Table of band gaps for crystals that contain germanium

Using the unnamed code at the HSEsol level, the band gaps were obtained for 13 crystals that contain germanium. They are listed below. Structural relaxation had been carried out beforehand with rVV10. The mean atomic mass is not a calculated result. It follows from the formula.

```
crystal     structure  mean atomic mass (u)  band gap (eV)
GaGe2SbTe5       P3m1                108.30           0.00
V2Ge2Te5        P-3m1                 98.35           0.00
Cr2SiGeSe6         R3                 67.85           1.38
NiGeSe2          P4mm                 72.32           0.00
GeSb2Te3Se        R3m                111.13           0.30
V2Ge2Te5         P3m1                 98.35           0.00
Al2Ge2O5        P-3m1                 31.02           0.53
GeSnS4          P-3m1                 53.26           1.19
InGe2SbTe5       P3m1                113.32           0.44
MgHfGe2O5        P3m1                 47.56           1.78
GeCl2       CdI2 type                 47.84           3.18
Ge4TeSeS2          Pm                 70.15           1.15
GeSnTe4         P-3m1                116.96           0.00
```

Averaged over the 7 crystals that contain tellurium, the band gap is 0.27 eV, against 1.34 eV for the rest. Crystals with a larger band gap mostly have a lower mean atomic mass. The tendency does not hold for InGe2SbTe5 and NiGeSe2. Although InGe2SbTe5 has the larger band gap of the two (0.44 eV, 0.00 eV), its mean atomic mass of 113.32 u is higher than the 72.32 u of NiGeSe2.